## Net spin moment per atom, degree of spin polarisation near the Fermi level and density of states near the Fermi level computed for a set of crystals that contain carbon

The table lists the net spin moment per atom, degree of spin polarisation near the Fermi level and density of states near the Fermi level of 8 crystals that contain carbon, calculated with PBE in VASP 6.6.1.

| crystal | net moment per atom (μB) | degree of spin polarisation (%) | DOS within 0.2 eV of the Fermi level (states/eV per atom) |
|---|---|---|---|
| V2Si3C5 (P3m1) | 0.024 | 14.77 | 0.40 |
| SrCo2CO (Fmmm) | 0.031 | 2.39 | 0.45 |
| LaMn2Ge2C (P4/mmm) | 0.206 | 9.02 | 0.66 |
| YMn2Ge2C (P4/mmm) | 0.213 | 21.10 | 0.63 |
| Ti4MoAs4C (P3m1) | 0.189 | 12.62 | 0.85 |
| SrV2C2 (P4mm) | 0.100 | 3.83 | 0.69 |
| TiCrCN (R3m) | 0.492 | 42.76 | 0.64 |
| Ni8CN (Fm-3m) | 0.255 | 42.93 | 1.59 |

Crystals with a higher degree of spin polarisation near the Fermi level mostly had a larger net spin moment per atom as well. V2Si3C5 was an exception when compared with LaMn2Ge2C. Its degree of spin polarisation near the Fermi level was higher, 14.77 % against 9.02 %, and yet its net spin moment per atom was smaller, 0.024 μB against 0.206 μB.